**Calculated outward shift of the neighbours and maximum shift of a host atom for nitrogen vacancies**

The table gives outward shift of the neighbours and maximum shift of a host atom for 10 nitrogen vacancies, calculated with PBEsol in Quantum ESPRESSO 7.5.

| crystal | crystal structure | defect | mean outward shift of neighbours (Å) | max. shift of a host atom (Å) |
|---|---|---|---|---|
| Ge2SiN4 | Pm | N vacancy (site 5 of 8), cell of 27 atoms | 0.1 | 0.83 |
| ScN | zinc blende | N vacancy, cell of 31 atoms | 0.1 | 0.07 |
| Mg3NF3 | Pm-3m | N vacancy, cell of 27 atoms | 0.0 | 0.05 |
| Sc3AlN | Pm-3m | N vacancy, cell of 39 atoms | 0.0 | 0.04 |
| Al2GaIn3N6 | P3m1 | N vacancy (site 2 of 6), cell of 35 atoms | 0.0 | 0.05 |
| WN | WC type | N vacancy, cell of 35 atoms | 0.0 | 0.06 |
| GaN | zinc blende | N vacancy, cell of 31 atoms | 0.0 | 0.05 |
| GaInN2 | P3m1 | N vacancy (next to 1 Ga and 3 In), cell of 35 atoms | -0.1 | 0.17 |
| Si5GeN8 | Pm | N vacancy (site 1 of 8), cell of 27 atoms | -0.1 | 0.44 |
| Si3N4 | P6_3/m | N vacancy (site 2 of 2), cell of 27 atoms | -0.1 | 0.09 |

The N vacancy in Ge2SiN4 has the largest maximum shift of a host atom in the table, 0.83 Å. The smallest belongs to the N vacancy in Sc3AlN, with 0.04 Å. No clear link between outward shift of the neighbours and maximum shift of a host atom appears here. The maximum shift of a host atom averages 0.45 Å among the 3 crystals that contain silicon and 0.07 Å among the rest.